Below are bulk modulus and elastic constant C13 for 11 crystals that contain lanthanum. The values come from PET-OMat-S calculations run in UPET 0.3.1.

```json
[
  {"crystal": "LaOs3Pb2 (P6/mmm)", "bulk modulus (GPa)": 139, "C13 (GPa)": 120.4},
  {"crystal": "LaNdBi2 (R-3m)", "bulk modulus (GPa)": 48, "C13 (GPa)": 39.4},
  {"crystal": "LaGa5Ir (P4/mmm)", "bulk modulus (GPa)": 80, "C13 (GPa)": 50.7},
  {"crystal": "La2CoSiO6 (P4/mmm)", "bulk modulus (GPa)": 154, "C13 (GPa)": 102.7},
  {"crystal": "LaBiS3 (P3m1)", "bulk modulus (GPa)": 51, "C13 (GPa)": 40.9},
  {"crystal": "LaClO (P4/nmm)", "bulk modulus (GPa)": 68, "C13 (GPa)": 48.7},
  {"crystal": "LiLa2NiSb4 (P-4m2)", "bulk modulus (GPa)": 61, "C13 (GPa)": 47.5},
  {"crystal": "LaEuP2O8 (I-4m2)", "bulk modulus (GPa)": 104, "C13 (GPa)": 72.7},
  {"crystal": "La2MgAu2Sn (P3m1)", "bulk modulus (GPa)": 56, "C13 (GPa)": 40.1},
  {"crystal": "LaCoPtSi2 (I-4m2)", "bulk modulus (GPa)": 117, "C13 (GPa)": 94.3},
  {"crystal": "LaGa3Rh (I4mm)", "bulk modulus (GPa)": 78, "C13 (GPa)": 69.2}
]
```

- LaOs3Pb2 has the highest elastic constant C13 in the table, 120.4 GPa. LaNdBi2 has the lowest, 39.4 GPa.
- Mostly, the elastic constant C13 is higher in crystals whose bulk modulus is higher.
- LaGa5Ir and LaGa3Rh go against this. LaGa5Ir has the higher bulk modulus (80 GPa against 78 GPa), yet its elastic constant C13 is lower: 50.7 GPa against 69.2 GPa.